For 11 crystals that contain gallium, the density and mean nearest-neighbour distance given here were obtained from calculations with PET-MAD-S 1.6, performed in UPET. The column for mean atomic mass is derived from the composition of each crystal rather than from the calculations. Calculations of this kind do not establish whether all of these crystals can be synthesized, and some of them exist only as theoretical structures.

| crystal | structure | density (g/cm³) | mean atomic mass (u) | mean nearest-neighbour distance (Å) |
|---|---|---|---|---|
| Sc3GaN4 | P-6m2 | 4.2 | 32.58 | 2.10 |
| K4TaGaCl12 | R-3m | 2.8 | 46.25 | 2.54 |
| AlGaTeO6 | P-42_1m | 5.9 | 35.59 | 1.92 |
| AlGa3B2N6 | Cm | 5.1 | 28.48 | 1.70 |
| Ga3AlAs4 | Cm | 4.9 | 66.98 | 2.45 |
| Al2GaInN4 | I-4 | 5.2 | 36.82 | 1.93 |
| AlGa2In2As5 | R3m | 5.1 | 77.07 | 2.50 |
| AlGa4Sb5 | R3m | 5.2 | 91.47 | 2.66 |
| GaMo3 | Pm-3n | 9.8 | 89.39 | 2.55 |
| Al5GaN6 | P3m1 | 3.8 | 24.06 | 1.90 |
| Ga2BP3 | Cc | 4.0 | 40.53 | 2.11 |

- In general, the mean nearest-neighbour distance tends to be larger where the mean atomic mass is higher.
- One deviation concerns AlGaTeO6 and Sc3GaN4. The mean atomic mass is higher for AlGaTeO6, at 35.59 u against 32.58 u, but the mean nearest-neighbour distance of AlGaTeO6, 1.92 Å, is smaller than that of Sc3GaN4, 2.10 Å.
- Of all the entries, AlGa4Sb5 shows the largest mean nearest-neighbour distance (2.66 Å), while AlGa3B2N6 shows the smallest mean nearest-neighbour distance (1.70 Å).